For 13 point defects in crystals that contain fluorine, the maximum atomic spin moment and maximum shift of a host atom were calculated with PBE, using the unnamed plane-wave code, and the results are collected in the following table.

\begin{tabular}{lrrrr}
\hline
crystal & crystal structure & defect & max. spin moment of an atom (μB) & max. shift of a host atom (Å) \\
\hline
Rb2IrF6 & P-3m1 & Ir interstitial, cell of 28 atoms & 0.76 & 1.644 \\
Ca3PbF8 & P4/mmm & F interstitial, cell of 25 atoms & 0.17 & 1.403 \\
ZnCdCu2F8 & Cccm & Zn interstitial, cell of 25 atoms & 0.48 & 0.838 \\
NaFeF3 & Cmcm & H interstitial, cell of 31 atoms & 3.36 & 0.510 \\
LiCoF4 & P2\_1/c & Co vacancy, cell of 35 atoms & 1.86 & 0.415 \\
NaCo5O3F5 & Cm & H interstitial, cell of 29 atoms & 2.45 & 0.265 \\
ZnF2 & P4\_2/mnm & Zn vacancy, cell of 23 atoms & 0.18 & 0.233 \\
ZrZnF6 & Fm-3m & Zr vacancy, cell of 31 atoms & 0.40 & 0.208 \\
BaLiF3 & cubic perovskite & Ba vacancy, cell of 39 atoms & 0.08 & 0.136 \\
LiF & rock salt & Li vacancy, cell of 53 atoms & 0.08 & 0.107 \\
RbBe2BO3F2 & R32 & F vacancy, cell of 35 atoms & 0.05 & 0.082 \\
MgF2 & rutile & F vacancy, cell of 23 atoms & 0.02 & 0.023 \\
CaF2 & fluorite & F vacancy, cell of 23 atoms & 0.03 & 0.023 \\
\hline
\end{tabular}

The maximum atomic spin moment and the maximum shift of a host atom rise together in most cases, though not in every pair of crystals. One departure concerns the H interstitial in NaCo5O3F5 and the F interstitial in Ca3PbF8. With a maximum atomic spin moment of 2.45 μB, the H interstitial in NaCo5O3F5 exceeds the F interstitial in Ca3PbF8 (0.17 μB), while its maximum shift of a host atom, at 0.265 Å, is smaller than that of the F interstitial in Ca3PbF8, at 1.403 Å.